The following table contains calculated values of the maximum shift of a host atom and maximum gap near the Fermi level for 14 point defects in crystals that contain selenium. The calculations were carried out in the unnamed plane-wave code with r2SCAN+D3(BJ).

\begin{tabular}{lrrrr}
\hline
crystal & crystal structure & defect & max. shift of a host atom (Å) & max. gap near the Fermi level (eV) \\
\hline
Ga2TeSe & P6\_3mc & Ga vacancy (next to 1 Ga and 3 Se), cell of 71 atoms & 0.96 & 0.686 \\
Al2Se5 & C2/m & Se interstitial, cell of 36 atoms & 0.64 & 0.919 \\
Se & P3\_221 & O interstitial, cell of 28 atoms & 0.46 & 1.024 \\
Sb2Se3 & Pnma & Sb vacancy (6-fold site), cell of 39 atoms & 0.41 & 0.947 \\
Zr2TiSe4S2 & P3m1 & F interstitial, cell of 37 atoms & 0.38 & 0.382 \\
Bi2SeO5 & Aem2 & O vacancy (site 5 of 6), cell of 31 atoms & 0.31 & 2.046 \\
Zn4SeS3 & Amm2 & Zn vacancy (next to 2 S and 2 Se), cell of 47 atoms & 0.24 & 2.333 \\
Hf5Se9S & P3m1 & Cu interstitial, cell of 61 atoms & 0.18 & 0.557 \\
Mo2SeS3 & Pm & Mo vacancy (next to 4 S and 2 Se), cell of 35 atoms & 0.15 & 0.551 \\
Zn2SeS & P3m1 & Zn interstitial, cell of 37 atoms & 0.14 & 1.211 \\
Zn2Cd2SeS3 & R3m & S-on-Se antisite, cell of 32 atoms & 0.08 & 1.704 \\
MoSe2 & P6\_3/mmc & H interstitial, cell of 25 atoms & 0.04 & 0.765 \\
ZrSeS & P3m1 & S-on-Se antisite (site 1 of 3), cell of 36 atoms & 0.03 & 0.673 \\
HfSn2SeS5 & P3m1 & Hf-on-Sn antisite (next to 6 S), cell of 36 atoms & 0.01 & 0.583 \\
\hline
\end{tabular}

The maximum gap near the Fermi level and the maximum shift of a host atom do not appear to be related in any clear way here. The 8 crystals that contain sulfur have a mean maximum shift of a host atom of 0.15 Å, the others one of 0.47 Å.

The Ga vacancy in Ga2TeSe and the S-on-Se antisite in ZrSeS have nearly the same maximum gap near the Fermi level (0.686 eV and 0.673 eV), but clearly different values of the maximum shift of a host atom (0.96 Å and 0.03 Å). In this set, the maximum shift of a host atom is largest for the Ga vacancy in Ga2TeSe and smallest for the Hf-on-Sn antisite in HfSn2SeS5, with values of 0.96 Å and 0.01 Å.